**Calculated net spin moment per atom and work function of films with (11-20) faces**

The table lists net spin moment per atom and work function for 7 films with (11-20) faces. All values were calculated with r2SCAN in VASP 6.6.1. The geometries used here come from a prior PBE relaxation.

| crystal | crystal structure | film | net moment per atom (μB) | work function (eV) |
|---|---|---|---|---|
| CrAgS2(11-20) | R3m | 5.3 Å | 0.75 | 5.37 |
| LiCrSeS(11-20) | R3m | 3.6 Å | 0.75 | 5.04 |
| CrSb(11-20) | NiAs type | 8.0 Å | 1.55 | 4.80 |
| Co2Pd(11-20) | CdI2 type | 3.9 Å | 1.46 | 4.47 |
| FePd(11-20) | R-3m | 8.1 Å | 1.73 | 4.33 |
| FeCo(11-20) | WC type | 5.0 Å | 2.45 | 4.22 |
| FeNi(11-20) | R-3m | 6.3 Å | 1.88 | 4.06 |

Of the crystals listed, 3 contain iron. Their mean net spin moment per atom is 2.02 μB, against 1.13 μB for the others. In most cases, the crystal with the larger net spin moment per atom has the smaller work function. The tendency does not hold for CrSb(11-20) and Co2Pd(11-20). Here CrSb(11-20) has the larger net spin moment per atom, 1.55 μB against 1.46 μB, but a larger work function, 4.80 eV against 4.47 eV.